Calculated mean nearest-neighbour distances of crystals that contain iodine

The table collects calculated mean nearest-neighbour distances for 8 crystals that contain iodine. The method was HSE06+D3(BJ), and the unnamed program. Unlike the other columns, the mean atomic mass needs no calculation. The formula gives it. Keep in mind that not every crystal here has been made. Some exist only on paper, and the calculations cannot tell which.

```
crystal       structure  mean nearest-neighbour distance (Å)  mean atomic mass (u)
H9C14I             Pnma                               1.1734                  12.7
CuH12C4I2N20       P4nc                               1.2415                  16.9
SnH9C3I          P2_1/m                               1.2824                  20.8
HC5SIO           P2_1/c                               1.3874                  26.2
H2C6S2I2O           P-1                               1.4165                  31.4
H2SeC6S2I2          P-1                               1.4909                  36.2
TeH2C6S2I2          P-1                               1.5110                  40.0
HgH4C3I2N           P-1                               1.5537                  46.2
```

In this table, ranking by mean atomic mass gives the same list as ranking by mean nearest-neighbour distance. No crystal is out of place. Which crystal has the largest mean nearest-neighbour distance? It is HgH4C3I2N, at 1.5537 Å. The smallest belongs to H9C14I, at 1.1734 Å.